# Computed band gaps across crystals of space group R3m

For 10 crystals of space group R3m, the table gives the band gaps. These are calculated values, obtained with PBE in the unnamed code. Keep in mind that the mean atomic mass is simply worked out from the formula and is not an output of the calculations.

```json
[
  {"crystal": "Ti2PtTe3", "mean atomic mass (u)": 112.3, "band gap (eV)": 0.0},
  {"crystal": "BeTe4", "mean atomic mass (u)": 103.9, "band gap (eV)": 0.4},
  {"crystal": "Ge2Sb2Te", "mean atomic mass (u)": 103.3, "band gap (eV)": 0.0},
  {"crystal": "InRuS3", "mean atomic mass (u)": 62.4, "band gap (eV)": 0.0},
  {"crystal": "Si3Ge", "mean atomic mass (u)": 39.2, "band gap (eV)": 0.6},
  {"crystal": "Ca3ZrN3", "mean atomic mass (u)": 36.2, "band gap (eV)": 0.0},
  {"crystal": "Si4N", "mean atomic mass (u)": 25.3, "band gap (eV)": 0.0},
  {"crystal": "AlN", "mean atomic mass (u)": 20.5, "band gap (eV)": 2.5},
  {"crystal": "C", "mean atomic mass (u)": 12.0, "band gap (eV)": 4.0},
  {"crystal": "NaH", "mean atomic mass (u)": 12.0, "band gap (eV)": 3.3}
]
```

A mean band gap of 0.1 eV is found for the 3 crystals that contain tellurium, against 1.5 eV for the remaining ones. The band gap mostly runs against the mean atomic mass. Crystals whose mean atomic mass is higher generally show a smaller band gap. Compare BeTe4 with Ca3ZrN3. The mean atomic mass is 103.9 u for BeTe4 and 36.2 u for Ca3ZrN3, so BeTe4 has the higher mean atomic mass. Even so, its band gap is larger: 0.4 eV against 0.0 eV. Likewise, Si3Ge has a higher mean atomic mass than Si4N (39.2 u and 25.3 u), while its band gap of 0.6 eV is larger than the 0.0 eV found for Si4N.